**The surface energy and mean nearest-neighbour distance of some films with (11-20) faces**

We calculated the surface energy and mean nearest-neighbour distance of 10 films with (11-20) faces with PET-OMAD-S. The calculations were run in UPET. The results are in the table.

| crystal | crystal structure | film | surface energy (J/m²) | mean nearest-neighbour distance (Å) |
|---|---|---|---|---|
| Si3SnC4(11-20) | R3m | 8.1 Å | 2.20 | 1.870 |
| Al4C3(11-20) | R-3m | 8.3 Å | 1.99 | 1.958 |
| TiS(11-20) | WC type | 6.4 Å | 1.78 | 2.393 |
| MgZnSe2(11-20) | P3m1 | 6.1 Å | 0.40 | 2.429 |
| Ga2SbAs(11-20) | R3m | 6.4 Å | 0.54 | 2.495 |
| AlInSbAs(11-20) | P3m1 | 13.0 Å | 0.50 | 2.544 |
| In4CdAs4S(11-20) | R3m | 4.3 Å | 0.44 | 2.551 |
| MgGeSb2(11-20) | P3m1 | 4.4 Å | 0.33 | 2.602 |
| Cd2HgTe2Se(11-20) | P3m1 | 9.0 Å | 0.21 | 2.689 |
| PdTe(11-20) | NiAs type | 12.5 Å | 0.63 | 2.714 |

Of all the crystals, Si3SnC4(11-20) has the highest surface energy (2.20 J/m²). Cd2HgTe2Se(11-20) has the lowest surface energy (0.21 J/m²). There is a trend in the table. Crystals with a higher surface energy tend to have a smaller mean nearest-neighbour distance. Compare PdTe(11-20) with MgZnSe2(11-20). The surface energy is higher for PdTe(11-20) (0.63 J/m²) than for MgZnSe2(11-20) (0.40 J/m²). But the mean nearest-neighbour distance of PdTe(11-20) (2.714 Å) is larger than that of MgZnSe2(11-20) (2.429 Å).